In the table below are the electron affinity and minimum direct gap of 17 films that contain barium. These values were not taken from elsewhere but calculated by us with PBE in Quantum ESPRESSO 7.5.

\begin{tabular}{lrrrr}
\hline
crystal & crystal structure & film & electron affinity (eV) & minimum direct gap (eV) \\
\hline
Ba2HfO4(001) & I4/mmm & 20.3 Å & 0.943 & 2.8 \\
BaSrF4(11-20) & R-3m & 6.5 Å & 1.014 & 5.2 \\
BaF2(111) & fluorite & 10.8 Å & 1.174 & 6.1 \\
BaClF(100) & P4/nmm & 11.1 Å & 1.228 & 4.9 \\
BaSr2PbO4(11-20) & – & 8 Å, Pb at the surface & 1.354 & 2.9 \\
Ba2TiO4(001) & I4/mmm & 13.5 Å & 1.389 & 2.0 \\
BaSr2CaO4(11-20) & – & 8 Å, Ca at the surface & 1.496 & 2.0 \\
BaCa2F6(010) & Immm & 8.7 Å & 2.056 & 5.1 \\
BaSr2MgO4(11-20) & – & 8 Å, Mg at the surface & 2.138 & 1.7 \\
BaWO4(001) & I4\_1/a & 6.5 Å & 2.236 & 4.6 \\
Ba2S3(110) & I4\_1md & 4.3 Å & 2.424 & 1.9 \\
Ba2AgSb(110) & Heusler & 11.8 Å & 2.718 & 0.5 \\
BaSrH4(101) & P4/mmm & 14.1 Å & 2.745 & 1.6 \\
BaAgO2(001) & – & 9 Å, Ba at the surface & 3.320 & 0.9 \\
Ba2TaBiO6(010) & C2/m & 9.1 Å & 3.483 & 1.0 \\
Ba2ZnMoO6(110) & Fm-3m & 8.7 Å & 3.798 & 1.6 \\
BaSn2PbO6(100) & I-42m & 8.8 Å & 4.707 & 1.3 \\
\hline
\end{tabular}

The electron affinity ranges from 0.943 eV for Ba2HfO4(001) up to 4.707 eV for BaSn2PbO6(100). On the whole, crystals with a larger minimum direct gap tend to have a smaller electron affinity, although the trend is not without exceptions. The comparison between BaCa2F6(010) and Ba2HfO4(001) runs the other way. Although the minimum direct gap of BaCa2F6(010) is larger, at 5.1 eV against 2.8 eV, its electron affinity is larger, at 2.056 eV against 0.943 eV. On average, the electron affinity is 1.368 eV among the 4 crystals that contain fluorine, compared with 2.519 eV among the rest of the table.